**Change in volume per atom and substitution energy for a set of point defects in crystals that contain germanium**

All change in volume per atom and substitution energy values in the following table come from PBE calculations in VASP. The table covers 14 point defects in crystals that contain germanium.

| crystal | crystal structure | defect | change in volume (%) | substitution energy (eV) |
|---|---|---|---|---|
| Mg4GeSnO8 | P3m1 | Ag-doped, cell of 28 atoms | 3.270 | 6.0 |
| Mg2SiGeN4 | Pc | C-doped, cell of 32 atoms | 1.177 | 3.8 |
| ZrTiGe2O8 | Immm | Bi-doped, cell of 36 atoms | 4.117 | 2.6 |
| Hf3GeO8 | P-43m | Y-doped, cell of 24 atoms | 3.502 | 2.1 |
| Be2SiGeAs4 | I-4 | Sb-doped, cell of 40 atoms | 1.945 | 1.5 |
| W3Si5Ge | Imm2 | As-doped, cell of 27 atoms | 0.993 | 1.2 |
| SiGe3 | P3m1 | In-doped, cell of 32 atoms | 1.644 | 0.9 |
| Ti4AlGeC2 | P-6m2 | Hg-doped, −1.2% biaxial strain in the (0001) plane, cell of 32 atoms | 0.658 | 0.7 |
| Pd4SiGe | P-6 | Zn-doped, cell of 36 atoms | -0.034 | 0.4 |
| FeCo2Ge | Heusler | Ni-doped, cell of 32 atoms | -0.070 | 0.1 |
| SrLi2HfGe2 | P-62m | As-doped, cell of 36 atoms | 0.050 | -0.9 |
| Si3Ge9N16 | P1 | Al-doped, cell of 28 atoms | 0.243 | -1.0 |
| SiGe2Sn3N8 | Imm2 | Al-doped, cell of 28 atoms | -0.467 | -1.7 |
| Si3GeO8 | P2/m | Al-doped, cell of 48 atoms | -0.310 | -2.6 |

Crystals with a larger change in volume per atom mostly have a higher substitution energy as well. Not every pair fits. The substitution energy of Bi-doped ZrTiGe2O8 is lower than that of Ag-doped Mg4GeSnO8 (2.6 eV against 6.0 eV), although the change in volume per atom of Bi-doped ZrTiGe2O8 is larger (4.117 % against 3.270 %). No crystal in the table has a change in volume per atom above that of Bi-doped ZrTiGe2O8 (4.117 %) or below that of Al-doped SiGe2Sn3N8 (-0.467 %). All defects here are neutral. Their energies refer to atoms exchanged with the pure elements.